**Calculated change in volume per atom and density of states near the Fermi level of point defects in crystals that contain silicon**

For this exercise we take 6 point defects in crystals that contain silicon and tabulate their change in volume per atom and density of states near the Fermi level. Every value was calculated with PBEsol, using the unnamed code.

| crystal | crystal structure | defect | change in volume (%) | DOS within 0.4 eV of the Fermi level (states/eV per atom) |
|---|---|---|---|---|
| TiSi2 | Cmcm | Nb-doped, cell of 30 atoms | 0.5 | 0.306 |
| BaPtSi3 | I4mm | Ag-doped, cell of 25 atoms | 1.2 | 0.318 |
| Ta5Si3 | I4/mcm | In-doped, cell of 32 atoms | 1.6 | 0.344 |
| WSi2 | I4/mmm | Ru-doped, cell of 27 atoms | 1.2 | 0.354 |
| CoSi2 | fluorite | Rh-doped, cell of 24 atoms | 1.0 | 0.360 |
| Ir3Si | I4/mcm | 25% Ge | 1.0 | 0.593 |

No clear tendency links the changes in volume per atom to the densities of states near the Fermi level of these crystals. No crystal in the table exceeds the density of states near the Fermi level of Ir3Si with 25% Ge, which is 0.593 states/eV per atom, and none falls below that of Nb-doped TiSi2, which is 0.306 states/eV per atom.